The table below lists the calculated mean nearest-neighbour distance and maximum zone-centre phonon frequency without LO shift of 20 crystals of three elements, obtained with CHGNet 0.3.0 in the chgnet package.

| crystal | structure | mean nearest-neighbour distance (Å) | max. phonon at Γ, no LO shift (cm⁻¹) |
|---|---|---|---|
| Rb2PtC2 | P-3m1 | 2.1687 | 1700 |
| WSiO5 | I4mm | 1.7314 | 1198 |
| WSiO5 | Pmma | 1.8049 | 980 |
| FeSbO4 | I4_1md | 2.0034 | 666 |
| TiCrO4 | Pmn2_1 | 1.8906 | 666 |
| Ti3WO8 | C2/m | 1.9758 | 627 |
| ScFe3O6 | R3 | 2.0050 | 568 |
| MgGeO2 | P3m1 | 2.0282 | 563 |
| TaAgO3 | cubic perovskite | 2.1659 | 518 |
| CoPdO2 | R-3m | 1.9502 | 470 |
| MgCoF4 | Cmmm | 2.0221 | 411 |
| ZrSO | half-Heusler | 2.5051 | 390 |
| Al2AsP | P-4m2 | 2.4179 | 322 |
| Co2CuS4 | spinel | 2.2587 | 290 |
| AlInP2 | R3m | 2.4265 | 288 |
| GaAlAs2 | R3m | 2.4786 | 227 |
| LiZnP | half-Heusler | 2.4821 | 197 |
| GaAgSe2 | I-42d | 2.5166 | 166 |
| CsK3Cl4 | Pm-3m | 3.2827 | 163 |
| NaSbTe2 | R-3m | 3.1420 | 87 |

- Broadly, crystals with a higher maximum zone-centre phonon frequency without LO shift tend to have a smaller mean nearest-neighbour distance.
- Not every crystal follows this pattern. Compare Rb2PtC2 and CoPdO2, whose maximum zone-centre phonon frequency without LO shift values are 1700 cm⁻¹ and 470 cm⁻¹, respectively. Although the maximum zone-centre phonon frequency without LO shift of Rb2PtC2 is higher, its mean nearest-neighbour distance (2.1687 Å) is larger than that of CoPdO2 (1.9502 Å).
- Although GaAgSe2 and CsK3Cl4 are almost identical in maximum zone-centre phonon frequency without LO shift (166 cm⁻¹ versus 163 cm⁻¹), they differ noticeably in mean nearest-neighbour distance (2.5166 Å versus 3.2827 Å).
- At one end of the range sits CsK3Cl4, with a mean nearest-neighbour distance of 3.2827 Å. At the other end is WSiO5 (I4mm), with 1.7314 Å.